For 12 crystals of three elements, the formation energy, maximum atomic spin moment and volume per atom were calculated with PBE, using VASP 6.6.1. The results are gathered in the table below. The column with the mean atomic mass is not calculated. Its values follow from the formula of each crystal.

```
crystal	structure	formation energy (eV/atom)	max. spin moment of an atom (μB)	mean atomic mass (u)	volume per atom (Å³)
SmPtSi3	I4mm	-0.774	5.4	86	18.03
FeRuO3	R3m	-0.535	3.3	41	12.85
Fe3Co2Ni7	Pmmm	-0.073	2.8	58	11.07
FeNi2Cu	P2/m	0.039	2.8	59	11.41
MgCo5O6	Cm	-0.992	2.5	35	11.86
Lu5Fe15C4	P4/mmm	-0.056	2.4	73	12.25
Cr12Fe11C6	Fm-3m	0.010	2.3	45	9.76
TiNbFe4	P3m1	-0.213	1.7	61	12.91
LaCeBr6	P-6	-2.036	1.0	95	32.04
Fe7AsP6	Cmc2_1	-0.508	0.8	47	11.83
Cr6FeMo6	R-3m	0.077	0.0	73	13.50
Ti2CdCo2	P4/mbm	-0.245	0.0	65	14.63
```

The volume per atom of LaCeBr6, 32.04 Å³, is the largest in the table, while that of Cr12Fe11C6, 9.76 Å³, is the smallest. Crystals with a higher mean atomic mass tend to have a larger volume per atom as well. An exception is FeNi2Cu. Its mean atomic mass (59 u) is higher than that of FeRuO3 (41 u), while its volume per atom (11.41 Å³) is smaller than that of FeRuO3 (12.85 Å³). Among the crystals, 8 contain iron. Their mean volume per atom is 11.95 Å³, against 19.14 Å³ for the other crystals. As a rule, PBE slightly overestimates volumes, and as a result it slightly underestimates densities.